## Crystals of space group Pm: volume per atom and density

I calculated the volume per atom and density of 9 crystals of space group Pm with MACE-MPA-0. The program used was MACE. The results are collected in the table. The mean atomic mass follows from the formula alone. No calculation was needed for it.

```
crystal     volume per atom (Å³)  density (g/cm³)  mean atomic mass (u)
AlGa6InAs8                 24.36             4.94                  72.5
In3P2N                     22.38             5.20                  70.1
Cu5Au3Sn8                  21.07             9.16                 116.1
CoNiPt2Ge4                 15.19            10.91                  99.8
PtIr2RuSi4                 14.54            11.32                  99.1
Ni2PdPtSi4                 13.64             8.08                  66.4
Co3PdSi3Ge                 12.79             7.14                  55.0
Si5SnN8                    11.50             3.83                  26.5
Si2GeSnO8                   9.55             5.44                  31.3
```

Most crystals with a higher mean atomic mass also show a larger volume per atom. This does not have to hold for every pair. Comparing Cu5Au3Sn8 and AlGa6InAs8 shows an exception. The mean atomic mass is higher for Cu5Au3Sn8 (116.1 u) than for AlGa6InAs8 (72.5 u). The volume per atom, however, is smaller for Cu5Au3Sn8 (21.07 Å³) than for AlGa6InAs8 (24.36 Å³). The table spans values of the volume per atom from 9.55 Å³ to 24.36 Å³. The top value is found for AlGa6InAs8. The bottom value is found for Si2GeSnO8.